The table below gives the volume per atom and density of 11 crystals of three elements, calculated with PBE in VASP. Mean atomic masses are derived from the formulas and are not outputs of the calculations.

```json
[
  {"crystal": "Rb3AlAs2 (P6/mmm)", "volume per atom (Å³)": 65.43, "mean atomic mass (u)": 72.2, "density (g/cm³)": 1.8},
  {"crystal": "Sn2As2Te (P6/mmm)", "volume per atom (Å³)": 29.05, "mean atomic mass (u)": 103.0, "density (g/cm³)": 5.9},
  {"crystal": "YSb3As4 (Pm-3m)", "volume per atom (Å³)": 26.20, "mean atomic mass (u)": 94.2, "density (g/cm³)": 6.0},
  {"crystal": "Na4AlO (Immm)", "volume per atom (Å³)": 25.61, "mean atomic mass (u)": 22.5, "density (g/cm³)": 1.5},
  {"crystal": "In2Te2O (P4/nmm)", "volume per atom (Å³)": 25.51, "mean atomic mass (u)": 100.2, "density (g/cm³)": 6.5},
  {"crystal": "TaTl3Ag3 (R-3m)", "volume per atom (Å³)": 23.01, "mean atomic mass (u)": 159.7, "density (g/cm³)": 11.5},
  {"crystal": "NaTaSe2 (P4/mmm)", "volume per atom (Å³)": 19.79, "mean atomic mass (u)": 90.5, "density (g/cm³)": 7.6},
  {"crystal": "MgSi2N (P6/mmm)", "volume per atom (Å³)": 18.20, "mean atomic mass (u)": 23.6, "density (g/cm³)": 2.2},
  {"crystal": "Ge2SbO3 (R-3m)", "volume per atom (Å³)": 18.01, "mean atomic mass (u)": 52.5, "density (g/cm³)": 4.8},
  {"crystal": "Mg5NiS6 (P-31m)", "volume per atom (Å³)": 17.29, "mean atomic mass (u)": 31.0, "density (g/cm³)": 3.0},
  {"crystal": "MnSi4C (F-43m)", "volume per atom (Å³)": 13.66, "mean atomic mass (u)": 29.9, "density (g/cm³)": 3.6}
]
```

Of all entries, Na4AlO shows the lowest density, 1.5 g/cm³, while TaTl3Ag3 shows the highest, 11.5 g/cm³. Crystals with a higher mean atomic mass tend to have a higher density as well. For Rb3AlAs2 and MnSi4C, the relation is reversed. The mean atomic mass of Rb3AlAs2 is higher (72.2 u against 29.9 u), but its density is lower (1.8 g/cm³ against 3.6 g/cm³). Although the atoms of Rb3AlAs2 are heavier than those of MnSi4C, Rb3AlAs2 is less dense. Its volume per atom of 65.43 Å³, compared with 13.66 Å³, more than offsets the extra mass. Sn2As2Te and NaTaSe2 also run against the tendency: Sn2As2Te has the higher mean atomic mass (103.0 u against 90.5 u), yet its density is lower (5.9 g/cm³ against 7.6 g/cm³). Sn2As2Te is the less dense of the two even though its atoms are heavier. The reason is that they take up more room, 29.05 Å³ per atom against 19.79 Å³ for NaTaSe2, and density is mean atomic mass over volume per atom.